## Table: ionisation energy, electron affinity and band gap for films with (11-20) faces

For 12 films with (11-20) faces we calculated the ionisation energy, electron affinity and band gap with HSE06@PBE in GPAW, and the results are in the table below. The structures used here come from an earlier relaxation with PBEsol.

<table>
<tr><th>crystal</th><th>crystal structure</th><th>film</th><th>ionisation energy (eV)</th><th>electron affinity (eV)</th><th>band gap (eV)</th></tr>
<tr><td>NaSnN(11-20)</td><td>P6_3mc</td><td>6.6 Å</td><td>3.89</td><td>2.53</td><td>1.4</td></tr>
<tr><td>AlIn3N4(11-20)</td><td>P3m1</td><td>5.1 Å</td><td>5.94</td><td>4.53</td><td>1.4</td></tr>
<tr><td>GaAs(11-20)</td><td>wurtzite</td><td>12.0 Å</td><td>5.36</td><td>3.65</td><td>1.7</td></tr>
<tr><td>LiNbS3(11-20)</td><td>R-3</td><td>9.2 Å</td><td>6.73</td><td>4.97</td><td>1.8</td></tr>
<tr><td>AlBPN(11-20)</td><td>R3m</td><td>9.5 Å</td><td>5.52</td><td>3.66</td><td>1.9</td></tr>
<tr><td>Mg2AsI(11-20)</td><td>P3m1</td><td>4.1 Å</td><td>5.51</td><td>3.40</td><td>2.1</td></tr>
<tr><td>Ga2AsP(11-20)</td><td>R3m</td><td>3.9 Å</td><td>5.79</td><td>3.41</td><td>2.4</td></tr>
<tr><td>ZnCdTeSe(11-20)</td><td>P3m1</td><td>8.6 Å</td><td>6.07</td><td>3.57</td><td>2.5</td></tr>
<tr><td>Cd2SeS(11-20)</td><td>P3m1</td><td>8.4 Å</td><td>6.58</td><td>4.00</td><td>2.6</td></tr>
<tr><td>Al2GaN3(11-20)</td><td>P3m1</td><td>4.7 Å</td><td>6.22</td><td>3.50</td><td>2.7</td></tr>
<tr><td>SrMoSnO6(11-20)</td><td>P312</td><td>10.7 Å</td><td>8.24</td><td>4.76</td><td>3.5</td></tr>
<tr><td>SiC(11-20)</td><td>wurtzite</td><td>9.2 Å, H-capped</td><td>5.70</td><td>1.89</td><td>3.8</td></tr>
</table>

There is a rough trend that the ionisation energy is higher where the electron affinity is larger. The trend breaks for GaAs(11-20) and Ga2AsP(11-20). GaAs(11-20) has an electron affinity of 3.65 eV and Ga2AsP(11-20) one of 3.41 eV, yet the ionisation energy is 5.36 eV for GaAs(11-20) and 5.79 eV for Ga2AsP(11-20), so lower for GaAs(11-20). In terms of electron affinity, SiC(11-20) sits at the low end with 1.89 eV and LiNbS3(11-20) at the high end with 4.97 eV.